Crystals that contain boron: formation energies

For 11 crystals that contain boron, the formation energies were calculated with PBE+D3(BJ). The calculations were done in CP2K. The table shows the results. The calculations did not produce the mean atomic mass. It was worked out from the formula.

```
crystal       structure  formation energy (eV/atom)  mean atomic mass (u)
InBPN               R3m                     -0.2166                  42.7
AlB2N3             Amm2                     -0.7048                  15.1
Al3GaB4As4N4      P-6m2                     -0.0719                  34.4
AlBAs2            P-6m2                      0.7550                  46.9
AlB2P3             Amm2                      0.3172                  23.6
GaB3P2N2         P2_1/m                     -0.0629                  24.0
AlGa3B4As4N4      P-6m2                      0.1025                  39.7
AlB3N4            P-6m2                     -0.6528                  14.4
InBSb2            P-4m2                      0.4234                  92.3
AlB2As3            Amm2                      0.6298                  45.6
MgB2Cl8           P-3m1                     -1.0735                  30.0
```

Of all crystals in the table, AlBAs2 has the highest formation energy, at 0.7550 eV/atom. MgB2Cl8 has the lowest formation energy, at -1.0735 eV/atom. The columns for formation energy and mean atomic mass show a trend. The mean atomic mass mostly increases as the formation energy increases. Comparing AlB2P3 and InBPN shows an exception. The formation energy is higher for AlB2P3 (0.3172 eV/atom) than for InBPN (-0.2166 eV/atom). The mean atomic mass, however, is lower for AlB2P3 (23.6 u) than for InBPN (42.7 u).